For 6 crystals of space group I4/mcm I have put together the formation energies below. None of these numbers are measured. They come from LDA calculations run in SIESTA. Only the mean atomic mass is not a calculated value here. It is taken from the formula of each crystal.

```json
[
  {"crystal": "ScAlO3", "formation energy (eV/atom)": -3.71, "mean atomic mass (u)": 24.0},
  {"crystal": "Hf2Si", "formation energy (eV/atom)": -0.81, "mean atomic mass (u)": 128.4},
  {"crystal": "ScGaO3", "formation energy (eV/atom)": -2.90, "mean atomic mass (u)": 32.5},
  {"crystal": "Al2Cu", "formation energy (eV/atom)": -0.20, "mean atomic mass (u)": 39.2},
  {"crystal": "Ta2Ni", "formation energy (eV/atom)": -0.26, "mean atomic mass (u)": 140.2},
  {"crystal": "ScInO3", "formation energy (eV/atom)": -2.42, "mean atomic mass (u)": 41.6}
]
```

The formation energy ranges from -3.71 eV/atom for ScAlO3 up to -0.20 eV/atom for Al2Cu. As a rough guide, the crystals whose mean atomic mass is higher are mostly also the ones whose formation energy is higher. The tendency does not hold for Hf2Si and Al2Cu. Although Hf2Si has a higher mean atomic mass (128.4 u against 39.2 u), its formation energy (-0.81 eV/atom) is lower than that of Al2Cu (-0.20 eV/atom). Take ScAlO3 -3.71 eV/atom, ScGaO3 -2.90 eV/atom, ScInO3 -2.42 eV/atom. Only one element is replaced each time, by the next one down the same group, and the formation energy goes up at each step.